The values in the table below are the lattice parameter b and lattice parameter a of 6 crystals of space group Cmcm that contain tin, calculated with LDA using VASP 6.6.1. The mean atomic mass is listed only for reference, since it follows from the formula rather than from the calculations.

```
crystal    b (Å)  mean atomic mass (u)  a (Å)
WSiSn     8.3793                   110  4.829
MgSn2O5  10.2909                    43  3.919
CaSn2O5  10.7131                    45  3.927
CaSn     11.3033                    79  4.679
BaSn     12.3593                   128  5.217
KSn      12.7392                    79  5.293
```

The lattice parameter b and the lattice parameter a broadly go together here, so that a larger lattice parameter b usually comes with a larger lattice parameter a. An example that does not follow the pattern is CaSn2O5, whose lattice parameter b of 10.7131 Å exceeds the 8.3793 Å of WSiSn, while the lattice parameter a of CaSn2O5 (3.927 Å) is smaller than that of WSiSn (4.829 Å). The lattice parameter b ranges from 8.3793 Å for WSiSn up to 12.7392 Å for KSn.